Maximum atomic spin moment and maximum gap near the Fermi level of point defects in crystals that contain oxygen

The maximum atomic spin moment and maximum gap near the Fermi level of 8 point defects in crystals that contain oxygen are listed in the table below. All values were calculated at the PBEsol level with the unnamed code.

```
crystal,crystal structure,defect,max. spin moment of an atom (μB),max. gap near the Fermi level (eV)
In2O3,R-3c,25% Cu,0.914,0.246
Na2NiO2,Immm,"Na-on-Ni antisite, cell of 35 atoms",0.159,0.818
ZrO2,Pca2_1,"Sb-doped, cell of 48 atoms",0.184,1.798
Sr2ZnMoO6,I4/m,"O vacancy (6-fold site), cell of 29 atoms",0.335,1.911
ScVO4,I4_1/a,10% Pb,0.088,2.342
LuGaO3,C2/m,"Lu vacancy, cell of 29 atoms",0.432,2.698
LaAlO3,R-3c,"Ag-doped, cell of 40 atoms",0.782,2.820
Hf2SiGeO8,I-4m2,3.12% N,0.492,3.465
```

The maximum gap near the Fermi level ranges from 0.246 eV for In2O3 with 25% Cu to 3.465 eV for Hf2SiGeO8 with 3.12% N. The maximum gap near the Fermi level does not vary in any systematic way with the maximum atomic spin moment for these crystals.